### Platinum-doped crystals and their distance to the site's neighbours and substitution energy

What we had here were 9 platinum-doped crystals, and for each of them we calculated the distance to the site's neighbours and substitution energy with MACE-MPA-0, using MACE.

```
crystal  crystal structure                                                             defect  mean distance to neighbours (Å)  substitution energy (eV)
ThRu2             I4_1/amd  Pt-doped, +1% biaxial strain in the (001) plane, cell of 24 atoms                             2.76                     −1.34
CuSn             NiAs type                                         Pt-doped, cell of 32 atoms                             2.72                     −1.26
ZnO            zinc blende                                         Pt-doped, cell of 32 atoms                             2.18                      4.81
Ge3N4                Fd-3m                                         Pt-doped, cell of 28 atoms                             2.06                      2.11
ZnTe           zinc blende                                         Pt-doped, cell of 32 atoms                             2.66                      1.15
Ru                     fcc                                         Pt-doped, cell of 27 atoms                             2.75                     −0.27
In2Au         antifluorite                                         Pt-doped, cell of 24 atoms                             2.82                     −0.79
YRh2Si2             I4/mmm                                         Pt-doped, cell of 25 atoms                             2.46                      0.19
InSb           zinc blende                                         Pt-doped, cell of 32 atoms                             2.59                     −0.01
```

For substitution energy, the range ran from −1.34 eV for Pt-doped ThRu2 up to 4.81 eV for Pt-doped ZnO. As a tendency rather than a strict rule, the crystals with the larger distances to the site's neighbours had the lower substitution energies. An exception we marked was Pt-doped ZnO. Its distance to the site's neighbours of 2.18 Å was larger than the 2.06 Å of Pt-doped Ge3N4, but its substitution energy of 4.81 eV came out higher than the 2.11 eV of Pt-doped Ge3N4.